Minimum direct gap and mean nearest-neighbour distance of films that contain boron

The table below lists the minimum direct gap and mean nearest-neighbour distance of 11 films that contain boron, all calculated with PBEsol in VASP.

| crystal | crystal structure | film | minimum direct gap (eV) | mean nearest-neighbour distance (Å) |
|---|---|---|---|---|
| BAsO4(100) | I-4 | 9.0 Å | 3.1 | 1.5111 |
| BN(110) | zinc blende | 15.3 Å | 2.9 | 1.5364 |
| AlB2N3(100) | I-4m2 | 5.4 Å | 2.8 | 1.5023 |
| AlBN2(11-20) | P3m1 | 12.8 Å | 2.0 | 1.5804 |
| GaBN2(11-20) | P3m1 | 4.3 Å | 1.6 | 1.5831 |
| GaBSbN(11-20) | R3m | 3.5 Å | 1.5 | 1.7303 |
| AlBAs2(11-20) | R3m | 3.7 Å | 1.5 | 2.0948 |
| BP(10-10) | wurtzite | 11.0 Å | 1.4 | 1.9116 |
| BAs(110) | zinc blende | 22.0 Å | 1.4 | 2.0540 |
| GaBSb2(11-20) | R3m | 8.0 Å | 0.7 | 2.3517 |
| In2BSb3(100) | Imm2 | 8.4 Å | 0.2 | 2.4460 |

On the whole, minimum direct gap and mean nearest-neighbour distance pull in opposite directions here: where the minimum direct gap is larger, the mean nearest-neighbour distance is usually smaller. Exceptions exist. For AlBAs2(11-20), the minimum direct gap is 1.5 eV and the mean nearest-neighbour distance 2.0948 Å, for BP(10-10) they are 1.4 eV and 1.9116 Å, so the minimum direct gap of AlBAs2(11-20) is larger while its mean nearest-neighbour distance is larger.